**Effective electron mass, effective hole mass and maximum zone-centre phonon frequency without LO shift of crystals that contain arsenic**

Below are the effective electron mass, effective hole mass and maximum zone-centre phonon frequency without LO shift of 16 crystals that contain arsenic. All values were calculated with LDA using GPAW.

| crystal | electron mass (mₑ) | hole mass (mₑ) | max. phonon at Γ, no LO shift (cm⁻¹) |
|---|---|---|---|
| GaBAsP (R3m) | 0.302 | 0.220 | 723.72 |
| Be2AsI (P3m1) | 0.391 | 0.411 | 617.92 |
| LiBeAs (P4/nmm) | 0.307 | 0.284 | 571.58 |
| Al3AsP2 (P3m1) | 0.315 | 0.307 | 440.11 |
| Al4As3P (P-43m) | 0.295 | 0.259 | 401.88 |
| Al2GaAs3 (I-4m2) | 0.100 | 0.183 | 389.70 |
| Al2SbAs (Pmn2_1) | 0.345 | 0.334 | 362.87 |
| Al2SbAs (P-4m2) | 0.141 | 0.192 | 362.15 |
| Al3Sb2As (I-4m2) | 0.129 | 0.182 | 351.10 |
| NaLi2As (Heusler) | 0.285 | 0.273 | 341.31 |
| In4AsP3 (Pmm2) | 0.028 | 0.071 | 335.95 |
| In4AsP3 (I-42m) | 0.028 | 0.073 | 334.75 |
| AlGaSbAs (P3m1) | 0.126 | 0.139 | 330.81 |
| Na2MgZnAs2 (P-4m2) | 0.069 | 0.162 | 313.46 |
| GaAs (wurtzite) | 0.030 | 0.082 | 274.88 |
| GaAs (zinc blende) | 0.026 | 0.068 | 274.11 |

None of the other crystals reaches the maximum zone-centre phonon frequency without LO shift of GaBAsP, which is 723.72 cm⁻¹, and none goes below that of GaAs (zinc blende), which is 274.11 cm⁻¹. On the whole, the effective electron mass follows the maximum zone-centre phonon frequency without LO shift upward, although some crystals may not fit the trend.

A case that breaks the pattern is Al2GaAs3 next to NaLi2As. Its maximum zone-centre phonon frequency without LO shift is higher, 389.70 cm⁻¹ compared with 341.31 cm⁻¹, and still its effective electron mass is smaller, 0.100 mₑ compared with 0.285 mₑ. The maximum zone-centre phonon frequency without LO shift barely separates Al2SbAs (Pmn2_1) from Al2SbAs (P-4m2), at 362.87 cm⁻¹ and 362.15 cm⁻¹, while the effective electron mass does, at 0.345 mₑ and 0.141 mₑ.